The table below gives the elastic constant C12, volume per atom, Young's modulus and density of 8 crystals that contain indium, all calculated with PET-MAD-S 1.6 in UPET 0.3.1. The calculations don't establish that all of these crystals can be made. Some are purely hypothetical.

| crystal | structure | C12 (GPa) | volume per atom (Å³) | Young's modulus (GPa) | density (g/cm³) |
|---|---|---|---|---|---|
| Sc4InN5 | R-3m | 98 | 11.5 | 346.95 | 5.261 |
| GaInAg2O4 | P-3m1 | 90 | 13.3 | 91.70 | 7.229 |
| GaIn6As5P2 | R3m | 41 | 26.9 | 70.65 | 5.279 |
| ZnAlInS4 | R3m | 68 | 20.4 | 67.79 | 3.894 |
| Ga5InSb6 | P3m1 | 28 | 29.9 | 66.85 | 5.524 |
| Zn2In3Ag3 | P-6m2 | 52 | 19.2 | 41.66 | 8.652 |
| In4CuAg | I422 | 46 | 21.0 | 38.99 | 8.318 |
| In2SnF6 | Fm-3m | 20 | 18.0 | 21.31 | 4.728 |

Sc4InN5 has the highest elastic constant C12 in the table, at 98 GPa, and In2SnF6 the lowest, at 20 GPa. The table suggests that the Young's modulus tends to be higher in crystals whose elastic constant C12 is higher, at least as a rule. Zn2In3Ag3 has a higher elastic constant C12 than GaIn6As5P2 (52 GPa against 41 GPa), but its Young's modulus, 41.66 GPa, is lower than that of GaIn6As5P2, 70.65 GPa.